For 8 films with (100) faces, the mean nearest-neighbour distance and surface energy given here were calculated with LDA, using GPAW 26.7.0.

```
crystal          crystal structure    film  mean nearest-neighbour distance (Å)  surface energy (J/m²)
Hf2Ta3(100)                   C2/m  20.7 Å                                 2.77                   2.14
AlIn2SbAs2(100)               Imm2   6.4 Å                                 2.56                   0.68
In3As2P(100)                    C2  18.9 Å                                 2.55                   0.71
HfTiSi3Ge(100)                  C2   6.4 Å                                 2.54                   1.98
Ga3Sb2As(100)                I-4m2   6.3 Å                                 2.53                   0.71
NbMoAs2(100)                  Imm2  10.0 Å                                 2.51                   2.33
LiAgS(100)                    Cmcm   6.8 Å                                 2.35                   0.45
Si2GeC(100)                 Pmn2_1   8.4 Å                                 1.98                   1.31
```

Within this table, the mean nearest-neighbour distance and the surface energy show no clear relation to each other.